## Densities of states near the Fermi level: crystals of space group P-6m2

This table holds calculated densities of states near the Fermi level for 10 crystals of space group P-6m2. The method is PBE+rVV10L, and the program is VASP. The geometries come from an earlier relaxation with PBE+D3(BJ), not from the method used for the values. Mean atomic mass comes straight from the formula, not from the calculations.

```
crystal    DOS within 0.2 eV of the Fermi level (states/eV per atom)  mean atomic mass (u)
GaAuS2                                                         0.283                    83
NbWO4                                                          0.433                    57
NbMoSe4                                                        0.463                    84
TiTaS4                                                         0.535                    60
TiNbS4                                                         0.536                    45
SbAs2PI2                                                       0.552                    93
NbSbAs2I2                                                      0.644                   103
ReSeS                                                          0.833                    99
BiSbAs2I2                                                      0.990                   122
LuNbSe4                                                        1.063                    97
```

The density of states near the Fermi level ranges from 0.283 states/eV per atom for GaAuS2 up to 1.063 states/eV per atom for LuNbSe4. Crystals with a higher density of states near the Fermi level mostly have a higher mean atomic mass too.

Compare TiNbS4 and GaAuS2. The density of states near the Fermi level of TiNbS4 is higher, 0.536 states/eV per atom against 0.283 states/eV per atom, but its mean atomic mass is lower: 45 u against 83 u. Of the crystals here, 3 contain selenium. The density of states near the Fermi level averages 0.786 states/eV per atom among them and 0.568 states/eV per atom among the rest.